Results of a calculation of density and volume per atom for crystals that contain niobium

For this numerical experiment the density and volume per atom of 11 crystals that contain niobium were calculated with PBE+D3(BJ), using VASP 6.6.1, and the results are collected in the following table.

```
crystal     structure  density (g/cm³)  volume per atom (Å³)
Nb4SeS7            Cm             4.90                  19.1
NbGaSe2S2        P3m1             5.46                  19.5
NbCrS4             Cm             4.48                  16.9
NbWSe4           C2/m             8.03                  20.4
Nb3MoSe3S5         Pm             5.55                  19.2
TiNbW2Se8        P3m1             7.71                  20.5
NbSn3Se6S2       P3m1             5.77                  23.7
Nb3ReSe4S4       P3m1             6.46                  19.5
NbMoS4            R3m             4.97                  17.7
NbWSe4          P-3m1             8.00                  20.5
Nb3MoSe3S5         Cm             5.54                  19.3
```

- On the whole, the volume per atom is larger where the density is higher, even if not every pair of crystals follows this pattern.
- One pair that departs from this trend is NbWSe4 (C2/m) and NbSn3Se6S2. Although the density of NbWSe4 (C2/m) is higher (8.03 g/cm³ compared with 5.77 g/cm³), its volume per atom of 20.4 Å³ is smaller than the 23.7 Å³ found for NbSn3Se6S2.
- Throughout, density is taken as the mean atomic mass over the volume per atom. When mass is given in u and volume in Å³, a factor of 1.6605 converts this ratio to g/cm³.

It should be kept in mind that such calculations cannot tell whether each of these crystals can be made, and several are known only on paper.